**Calculated bulk modulus and mean nearest-neighbour distance of crystals that contain oxygen**

Calculated values of the bulk modulus and mean nearest-neighbour distance are reported here for 15 crystals that contain oxygen. All calculations used CHGNet 0.3.0 as implemented in the chgnet package.

```
crystal	structure	bulk modulus (GPa)	mean nearest-neighbour distance (Å)
La2AlRuO6	P4/mmm	189.7	2.072
ReMoN2O2	Pc	204.9	2.000
KSbO3	R-3	69.5	2.142
GeO2	P4_2/mnm	184.4	1.899
MgCd3O4	Pm-3m	132.4	2.343
CsYWMoO8	P3m1	14.5	1.968
LiFeAsO4	Pnma	58.6	1.839
BaCaHf2O6	Pmm2	139.3	2.186
MgCd2O3	P3m1	87.7	2.111
TaNb2VO8	P-1	154.5	2.022
CoCO3	R-3c	52.0	1.467
MgMnSO	Cm	87.9	2.269
TaNbVMoO8	Cmm2	144.5	1.978
Ti2NbVO8	Immm	187.0	1.982
W3MoO12	Cm	142.8	1.844
```

The highest bulk modulus in the table belongs to ReMoN2O2 (204.9 GPa). The lowest belongs to CsYWMoO8 (14.5 GPa). Comparing mean nearest-neighbour distance with bulk modulus across the table reveals no clear trend. A close agreement in mean nearest-neighbour distance between CsYWMoO8 (1.968 Å) and TaNbVMoO8 (1.978 Å) is not reflected in their bulk modulus, which is 14.5 GPa for CsYWMoO8 and 144.5 GPa for TaNbVMoO8.